For 9 crystals of space group Pmm2 that contain phosphorus, we calculated the Young's modulus, bulk modulus and band gap with LDA in CP2K, and the results are collected in the table below. As is usual for LDA, the calculated band gaps tend to be smaller than those measured.

\begin{tabular}{lrrr}
\hline
crystal & Young's modulus (GPa) & bulk modulus (GPa) & band gap (eV) \\
\hline
Al4SbAsP2 & 107.47 & 75.2 & 0.5 \\
In3BAs2P2 & 79.18 & 73.8 & 0.0 \\
Al3BAs2P2 & 135.40 & 92.5 & 0.6 \\
GaInSbP & 82.78 & 61.8 & 0.0 \\
GaInAsP & 98.07 & 71.5 & 0.2 \\
AlInAsP & 95.56 & 73.0 & 1.1 \\
B4SbAsP2 & 309.85 & 146.2 & 0.7 \\
In4Sb3P & 63.41 & 51.0 & 0.0 \\
GaSb3As3P & 61.00 & 54.0 & 0.0 \\
\hline
\end{tabular}

For the 3 entries that contain aluminium, the mean band gap is 0.7 eV, against 0.1 eV for the others. Crystals with a higher Young's modulus tend to have a larger band gap as well. For Al4SbAsP2 and AlInAsP, the trend does not hold: the Young's modulus is 107.47 GPa for Al4SbAsP2 and 95.56 GPa for AlInAsP, whereas the band gap is 0.5 eV and 1.1 eV, respectively, so the band gap of Al4SbAsP2 is smaller.